## Computed longitudinal speed of sound, estimated Vickers hardness and formation energy for crystals that contain phosphorus

The following table presents calculated values of the longitudinal speed of sound, estimated Vickers hardness and formation energy for 15 crystals that contain phosphorus. The calculations were performed in MACE 0.3.16 with MACE-MPA-0.

\begin{tabular}{lrrrr}
\hline
crystal & structure & longitudinal speed of sound (km/s) & estimated Vickers hardness (GPa) & formation energy (eV/atom) \\
\hline
InBAsP & Pmn2\_1 & 4.560 & 4.24 & 0.064 \\
GaBSbP & P3m1 & 5.201 & 6.31 & -0.002 \\
GaBAsP & R3m & 5.838 & 7.24 & -0.080 \\
AlIn2Sb2P & I-4m2 & 4.114 & 3.39 & -0.154 \\
AlGa2InSb3P & Pm & 4.085 & 3.62 & -0.168 \\
AlIn3P3N & P3m1 & 5.249 & 5.18 & -0.178 \\
Ga2In2SbP3 & Cmm2 & 4.636 & 4.34 & -0.226 \\
In3AsP2 & Imm2 & 4.521 & 3.95 & -0.240 \\
In5As4P & I-4m2 & 4.060 & 3.33 & -0.243 \\
AlBP2 & P-4m2 & 7.188 & 6.31 & -0.246 \\
GaIn3P4 & Amm2 & 5.000 & 4.65 & -0.260 \\
Ga6PN5 & P31m & 6.136 & 10.64 & -0.365 \\
Al4SbAsP2 & Cm & 6.179 & 5.14 & -0.435 \\
Al2Ga3InP3N3 & P31m & 5.790 & 6.90 & -0.452 \\
Al4AsP3 & P-43m & 7.524 & 6.51 & -0.594 \\
\hline
\end{tabular}

The highest longitudinal speed of sound in the table belongs to Al4AsP3, at 7.524 km/s, while the lowest is that of In5As4P, at 4.060 km/s. Crystals with a higher longitudinal speed of sound tend to have a higher estimated Vickers hardness as well, although the relation is not strict. AlBP2 departs from this tendency: its longitudinal speed of sound is higher than that of GaBAsP (7.188 km/s against 5.838 km/s), yet its estimated Vickers hardness is lower (6.31 GPa against 7.24 GPa). Another case of this kind concerns Al4SbAsP2 and Al2Ga3InP3N3. Of the two, Al4SbAsP2 has the higher longitudinal speed of sound, 6.179 km/s as opposed to 5.790 km/s, whereas its estimated Vickers hardness is lower: 5.14 GPa against 6.90 GPa for Al2Ga3InP3N3. In longitudinal speed of sound, Ga6PN5 and Al4SbAsP2 are almost equal, at 6.136 km/s and 6.179 km/s. In estimated Vickers hardness, by contrast, they differ distinctly, at 10.64 GPa and 5.14 GPa. The mean longitudinal speed of sound is 4.668 km/s for the 9 crystals that contain indium and 6.344 km/s for those that do not.